# Data for crystals that contain cobalt: maximum atomic spin moment and basal-plane product of resistivity and mean free path

The 6 crystals that contain cobalt below are listed with their maximum atomic spin moment and basal-plane product of resistivity and mean free path, computed by PBE in VASP.

```
crystal           max. spin moment of an atom (μB)  basal-plane product of resistivity and mean free path (×10⁻¹⁶ Ω m²)
Ti2AlCo (R3m)                                  0.4                                                               12.092
LaCo2P2 (I4/mmm)                               0.5                                                               13.466
TiCo2Ag (P-6m2)                                0.7                                                                8.133
Al3CoAg (R3m)                                  1.1                                                                9.987
Co2Cu2Pt (R3m)                                 1.8                                                                6.215
CoPdPt (P3m1)                                  2.0                                                                5.370
```

Extremes of maximum atomic spin moment: maximum 2.0 μB (CoPdPt), minimum 0.4 μB (Ti2AlCo). Crystals with a larger maximum atomic spin moment tend to have a smaller basal-plane product of resistivity and mean free path. Counter to this, LaCo2P2 combines a larger maximum atomic spin moment than Ti2AlCo (0.5 μB against 0.4 μB) with a larger basal-plane product of resistivity and mean free path (13.466 ×10⁻¹⁶ Ω m² against 12.092 ×10⁻¹⁶ Ω m²).